Calculated values of density of states near the Fermi level, mean nearest-neighbour distance and formation energy are given for 15 crystals of space group P4/mmm. All calculations were carried out in VASP 6.6.1 at the SCAN level.

```
crystal     DOS within 0.2 eV of the Fermi level (states/eV per atom)  mean nearest-neighbour distance (Å)  formation energy (eV/atom)
Ru2WMo                                                          0.931                                 2.71                       0.079
TiAl                                                            0.770                                 2.81                      -0.448
Pt2WMo                                                          0.694                                 2.68                      -0.355
Zr2Hf2O                                                         0.664                                 2.42                      -1.193
HfTaRu4Si4                                                      0.444                                 2.44                      -0.566
TiAl5Ir                                                         0.416                                 2.58                      -0.648
GaInTe2                                                         0.411                                 2.99                      -0.225
TiNbCN                                                          0.372                                 2.18                      -1.260
TiAl5Rh                                                         0.361                                 2.57                      -0.649
AuPdSn4                                                         0.343                                 2.81                      -0.271
ZrHfN2                                                          0.294                                 2.27                      -1.977
ZrHf3N4                                                         0.286                                 2.24                      -1.971
NbAl5Rh4                                                        0.279                                 2.58                      -1.140
Ca2TiNbO6                                                       0.192                                 2.10                      -3.282
InH2F                                                           0.058                                 1.94                      -0.715
```

A tendency is seen for the formation energy to be higher where the mean nearest-neighbour distance is larger. One deviation is found for ZrHfN2 and InH2F. The mean nearest-neighbour distance is 2.27 Å for ZrHfN2 and 1.94 Å for InH2F, while the formation energy is -1.977 eV/atom and -0.715 eV/atom, so the formation energy of ZrHfN2 is lower despite its larger mean nearest-neighbour distance.

When the table is divided into the 3 crystals that contain niobium and the rest, mean values of the formation energy of -1.894 eV/atom and -0.745 eV/atom are found. The highest formation energy in the table is found for Ru2WMo (0.079 eV/atom), the lowest for Ca2TiNbO6 (-3.282 eV/atom).